## Gap between filled and empty levels and maximum atomic spin moment of point defects in crystals that contain fluorine, calculated values

Here are the gap between filled and empty levels and maximum atomic spin moment of 13 point defects in crystals that contain fluorine. None of these values is taken from experiment: each comes from my own r2SCAN calculation in the unnamed code. I took the crystal structures from earlier relaxations with PBEsol.

\begin{tabular}{lrrrr}
\hline
crystal & crystal structure & defect & gap between filled and empty levels (eV) & max. spin moment of an atom (μB) \\
\hline
MnNiF4 & Cmmm & Bi-doped, cell of 24 atoms & 0.000 & 4.204 \\
Rb4FeAgF8 & C2/m & Rb vacancy (site 1 of 2), cell of 27 atoms & 0.020 & 3.960 \\
Fe2TeSO8F2 & C2 & O vacancy (site 3 of 4), cell of 27 atoms & 1.230 & 3.909 \\
Li4Co3OF8 & Cm & Co vacancy (site 1 of 3), cell of 47 atoms & 0.106 & 2.615 \\
CoF2 & P4\_2/mnm & Al-doped, −1.6\% biaxial strain in the (001) plane, cell of 24 atoms & 0.000 & 2.563 \\
Na2AlNiF7 & Imma & Al vacancy, cell of 43 atoms & 0.000 & 1.151 \\
CuSnF6 & P-1 & In-doped, cell of 32 atoms & 0.000 & 0.958 \\
RbKAl2F8 & Cmmm & Ge-doped, cell of 24 atoms & 0.776 & 0.241 \\
CsKAs2F12 & P-1 & 25\% Si & 0.235 & 0.171 \\
RbKAs2F12 & P-1 & Si-doped, cell of 32 atoms & 0.252 & 0.157 \\
RbKAlAgF6 & F-43m & F vacancy, cell of 39 atoms & 0.843 & 0.153 \\
K2TiF6 & P-3m1 & K vacancy, cell of 26 atoms & 0.000 & 0.103 \\
RbBF4 & Cmcm & Rb vacancy, cell of 35 atoms & 0.000 & 0.094 \\
\hline
\end{tabular}

No clear tendency links the gap between filled and empty levels to the maximum atomic spin moment among these crystals. For the Rb vacancy in Rb4FeAgF8 the maximum atomic spin moment is 3.960 μB, for the O vacancy in Fe2TeSO8F2 it is 3.909 μB, nearly the same value. The gap between filled and empty levels, in contrast, is 0.020 eV for the Rb vacancy in Rb4FeAgF8 and 1.230 eV for the O vacancy in Fe2TeSO8F2.